### Computed density, bulk modulus, Young's modulus and volume per atom of crystals of four elements

Below are density, bulk modulus, Young's modulus and volume per atom of 6 crystals of four elements. They come from LDA calculations run in VASP.

| crystal | density (g/cm³) | bulk modulus (GPa) | Young's modulus (GPa) | volume per atom (Å³) |
|---|---|---|---|---|
| NaVSeS (P-6m2) | 4.604 | 79.8 | 127.7 | 16.68 |
| Sr2TiMnO6 (P4/mmm) | 5.661 | 204.0 | 314.6 | 10.97 |
| YSc2AlN4 (P2/m) | 4.872 | 213.1 | 354.3 | 11.15 |
| ZnCdSeS (R3m) | 5.251 | 69.5 | 63.2 | 22.83 |
| Sc2AlInO6 (R3) | 5.086 | 204.0 | 224.8 | 10.70 |
| AlGa4As3P2 (R3m) | 4.646 | 80.8 | 120.4 | 21.18 |

The largest volume per atom belongs to ZnCdSeS. The smallest belongs to Sc2AlInO6. Sorting by the Young's modulus roughly sorts the crystals by the volume per atom in reverse. The tendency does not hold for YSc2AlN4 and Sc2AlInO6. YSc2AlN4 has a higher Young's modulus (354.3 GPa vs. 224.8 GPa). Its volume per atom is nonetheless larger (11.15 Å³ vs. 10.70 Å³).